Calculations with PBE+U in VASP 6.6.1 gave the maximum atomic spin moment, volume per atom and formation energy of 15 crystals that contain arsenic, which are collected in this table. The column of mean atomic mass was derived from the formulas alone.

```
crystal,max. spin moment of an atom (μB),volume per atom (Å³),mean atomic mass (u),formation energy (eV/atom)
GdFe4As2 (P4_2/mnm),6.97,14.7,75.78,-0.412
GdZn3As3 (Pnma),6.89,21.0,82.59,-0.494
EuGa2As2 (P2/m),6.74,24.8,88.25,-0.649
Eu2Pt6As3 (I4_1/amd),6.70,19.7,154.47,-0.686
Ni3As4O14 (P-1),1.76,12.6,33.32,-1.426
Ba2Eu2As2O (Cmce),6.75,30.9,106.35,-1.594
MnPb4As3O13 (R3m),4.07,12.9,62.69,-1.631
VAgAs2O7 (P-1),1.90,13.4,38.24,-1.684
VCd2AsO6 (Cmc2_1),1.87,13.4,44.67,-1.768
RbNiAsO4 (R-3),1.80,16.0,40.44,-1.792
KCoAsO4 (R-3),2.73,15.6,33.85,-1.821
Li5Ni3As4O16 (Pm),1.79,10.9,27.37,-1.838
K2CoAs2O7 (P-42_1m),2.71,17.1,33.25,-1.891
Mg2CrAs2O9 (Iba2),2.21,14.7,28.17,-2.155
Mg2VAs2O9 (I4cm),1.09,14.8,28.10,-2.312
```

Crystals with a higher mean atomic mass mostly had a larger maximum atomic spin moment as well. The tendency did not hold for Eu2Pt6As3 and GdFe4As2. Eu2Pt6As3 had a mean atomic mass of 154.47 u and a maximum atomic spin moment of 6.70 μB, while GdFe4As2 had 75.78 u and 6.97 μB, so the higher mean atomic mass came with the smaller maximum atomic spin moment.

A mean maximum atomic spin moment of 2.61 μB was found for the 11 crystals that contain oxygen, compared with 6.83 μB for the remaining ones. The maximum atomic spin moment ranged from 1.09 μB for Mg2VAs2O9 to 6.97 μB for GdFe4As2.